**The mean nearest-neighbour distance, electron affinity, band gap and energy above the bulk of single layers**

The table below lists the mean nearest-neighbour distance, electron affinity, band gap and energy above the bulk of 8 single layers. I calculated all values with rVV10 in the unnamed plane-wave code.

| crystal | mean nearest-neighbour distance (Å) | electron affinity (eV) | band gap (eV) | energy above the bulk (J/m²) |
|---|---|---|---|---|
| Sb2Se3 | 2.75 | 4.653 | 0.76 | 0.5 |
| HfSe2 | 2.71 | 5.040 | 0.64 | 0.3 |
| BiSe2 | 2.64 | 4.431 | 1.06 | 0.5 |
| SbSe2 | 2.55 | 4.216 | 1.03 | 0.5 |
| SnO | 2.16 | 3.035 | 2.52 | 0.4 |
| ZnMoO4 | 1.85 | 4.815 | 2.89 | 0.4 |
| MoO3 | 1.78 | 6.789 | 1.76 | 0.4 |
| AgNO2 | 1.48 | 5.328 | 1.18 | 0.6 |

As a tendency, the mean nearest-neighbour distance falls as the band gap rises in this table. Compare SnO with AgNO2. Although SnO has the larger band gap, 2.52 eV against 1.18 eV, its mean nearest-neighbour distance of 2.16 Å is larger than that of AgNO2, 1.48 Å. I find the largest band gap for ZnMoO4, 2.89 eV, and the smallest for HfSe2, 0.64 eV.